Table of surface energy and density of states near the Fermi level, films with (001) faces

The table below lists surface energy and density of states near the Fermi level for 9 films with (001) faces, calculated with r2SCAN in VASP 6.6.1.

| crystal | crystal structure | film | surface energy (J/m²) | DOS within 0.2 eV of the Fermi level (states/eV per atom) |
|---|---|---|---|---|
| CsO2(001) | I4/mmm | 14.3 Å | 0.14 | 2.39 |
| In(001) | I-43d | 3.9 Å | 0.48 | 0.93 |
| HfNi2Si(001) | Pmma | 6.0 Å | 2.64 | 0.79 |
| Ta2NbSi6(001) | C222 | 13.1 Å | 2.55 | 0.61 |
| RuO2(001) | rutile | 4.6 Å | 2.30 | 0.54 |
| NiAs2(001) | Pnnm | 5.4 Å | 1.21 | 0.53 |
| Nb3CN2(001) | Immm | 4.7 Å | 2.10 | 0.47 |
| Ba2MoO4(001) | I4/mmm | 13.5 Å | 0.50 | 0.43 |
| MoO2(001) | Fd-3m | 4.1 Å | 0.36 | 0.29 |

Surface energy ranges from 0.14 J/m² for CsO2(001) to 2.64 J/m² for HfNi2Si(001). Knowing the surface energy of a crystal here tells you little about its density of states near the Fermi level. The 4 crystals that contain oxygen have a mean surface energy of 0.82 J/m², the rest a mean of 1.80 J/m².